# Point defects in crystals that contain nitrogen: maximum atomic spin moment and maximum gap near the Fermi level

The maximum atomic spin moment and maximum gap near the Fermi level given here for 7 point defects in crystals that contain nitrogen are calculated values (PBE+D3(BJ), Quantum ESPRESSO 7.5). Structural relaxation was carried out beforehand with PBE.

| crystal | crystal structure | defect | max. spin moment of an atom (μB) | max. gap near the Fermi level (eV) |
|---|---|---|---|---|
| Al3Ga2InN6 | Cm | Ga vacancy (site 2 of 2), cell of 35 atoms | 0.5 | 1.3 |
| AlN | zinc blende | Cd-doped, cell of 54 atoms | 0.1 | 2.8 |
| Si2GeN4 | I-42d | Si vacancy, cell of 27 atoms | 0.5 | 2.3 |
| Si3N4 | P6_3/m | C-doped, cell of 42 atoms | 0.4 | 2.7 |
| Na3BN2 | P2_1/c | B interstitial, cell of 25 atoms | 0.1 | 1.2 |
| Si5GeN8 | I-4 | Si vacancy (site 2 of 2), cell of 27 atoms | 0.4 | 2.3 |
| Si3Ge3N8 | R3 | C-doped, cell of 28 atoms | 0.4 | 1.4 |

No clear relation between the maximum gap near the Fermi level and the maximum atomic spin moment is apparent in this table. The maximum gap near the Fermi level ranges from 1.2 eV for the B interstitial in Na3BN2 to 2.8 eV for Cd-doped AlN.